We begin with a table of 12 indium-doped crystals. It shows the distance to the site's neighbours, change in volume per atom and substitution energy of each crystal, calculated in MACE with MACE-MPA-0.

| crystal | crystal structure | defect | mean distance to neighbours (Å) | change in volume (%) | substitution energy (eV) |
|---|---|---|---|---|---|
| CdCu2SnSe4 | I-42m | In-doped, cell of 32 atoms | 2.634 | 0.013 | -0.4 |
| SnPbSe2 | R-3m | In-doped, cell of 28 atoms | 3.004 | -1.121 | 0.3 |
| Cu2ZnSnS4 | Pmn2_1 | In-doped, cell of 32 atoms | 2.520 | 1.707 | 0.5 |
| Si5Ge7Sn2 | Imm2 | In-doped, cell of 28 atoms | 2.626 | 2.305 | 0.5 |
| AlGa3P4 | Amm2 | In-doped, cell of 32 atoms | 2.533 | 1.663 | 0.6 |
| MgGeP2 | I-42d | In-doped, cell of 40 atoms | 2.592 | 0.459 | 1.2 |
| MgGa2O4 | Imma | In-doped, cell of 28 atoms | 2.160 | 2.814 | 1.2 |
| GaAlN2 | P3m1 | In-doped, cell of 32 atoms | 2.106 | 2.133 | 1.7 |
| ZnGeO3 | R-3 | In-doped, cell of 40 atoms | 2.160 | 2.419 | 1.8 |
| MgS | P6_3mc | In-doped, cell of 32 atoms | 2.535 | 0.228 | 2.1 |
| MgZrN2 | R-3m | In-doped, cell of 28 atoms | 2.322 | 1.129 | 2.5 |
| Sc3TiN4 | Pm-3m | In-doped, cell of 32 atoms | 2.352 | 1.536 | 3.8 |

When we compare distance to the site's neighbours and change in volume per atom, we find that they tend to move in opposite directions: a larger distance to the site's neighbours mostly goes with a smaller change in volume per atom. The trend does not hold for In-doped Si5Ge7Sn2 and In-doped MgZrN2. Although the distance to the site's neighbours of In-doped Si5Ge7Sn2 is larger (2.626 Å compared with 2.322 Å), its change in volume per atom of 2.305 % is larger than the 1.129 % of In-doped MgZrN2. The crystals In-doped CdCu2SnSe4 and In-doped Si5Ge7Sn2 agree closely in distance to the site's neighbours (2.634 Å against 2.626 Å) but differ markedly in change in volume per atom (0.013 % against 2.305 %). The defects considered here are neutral, and their energies refer to atoms exchanged with the pure elements.